# Films that contain indium: mean nearest-neighbour distance and electron affinity

The mean nearest-neighbour distance and electron affinity shown here were obtained from PBEsol calculations in VASP 6.6.1 for 9 films that contain indium.

```
crystal	crystal structure	film	mean nearest-neighbour distance (Å)	electron affinity (eV)
In2Si2O7(110)	C2/m	15.6 Å	1.73	4.958
GaIn2As3(010)	Cc	6.3 Å	2.50	4.722
GaIn3Te4(100)	I-42m	12.4 Å	2.86	4.620
Ga2In3Sb5(100)	C2	10.1 Å	2.78	4.052
InCuSe2(110)	I-42d	4.1 Å	2.42	4.023
AlInSbAs(11-20)	R3m	3.9 Å	2.53	3.986
AlInB2Sb4(010)	Cm	6.1 Å	2.28	3.950
Ga2InAs2P(100)	I-4m2	4.0 Å	2.39	3.868
RbInS2(110)	I-42d	10.4 Å	2.62	3.081
```

Of all the crystals in the table, In2Si2O7(110) had the largest electron affinity (4.958 eV), and RbInS2(110) had the smallest electron affinity (3.081 eV). No clear relation between mean nearest-neighbour distance and electron affinity could be seen in this table.